Mean nearest-neighbour distance, density and formation energy in a set of crystals that contain platinum

The table below lists the mean nearest-neighbour distance, density and formation energy of 11 crystals that contain platinum, all calculated with PBE+D3(BJ) in VASP 6.6.1.

| crystal | structure | mean nearest-neighbour distance (Å) | density (g/cm³) | formation energy (eV/atom) |
|---|---|---|---|---|
| Pt3TeSe5 | R3 | 2.55 | 9.9 | -0.38 |
| Pt2Se3S | C2/m | 2.47 | 9.5 | -0.39 |
| PtReSe2S2 | P3m1 | 2.45 | 9.0 | -0.06 |
| HfPtTe4 | C2/m | 2.76 | 8.9 | -0.46 |
| Pt2SnSe5S | Cm | 2.51 | 8.1 | -0.40 |
| VPtTe2Se2 | P2/m | 2.58 | 8.1 | -0.34 |
| Pt3Sn2Se10 | P-3m1 | 2.61 | 8.1 | -0.37 |
| TaPt4S10 | C2/m | 2.40 | 7.8 | -0.54 |
| PtSnSe4 | C2/c | 2.55 | 7.6 | -0.39 |
| ZrPtSe4 | C2/m | 2.58 | 7.4 | -0.75 |
| ZrTaNbPtS8 | P2/m | 2.45 | 5.8 | -1.01 |

The largest mean nearest-neighbour distance belongs to HfPtTe4 (2.76 Å). The smallest mean nearest-neighbour distance belongs to TaPt4S10 (2.40 Å). In this table the mean nearest-neighbour distance and the formation energy are not related in any clear way.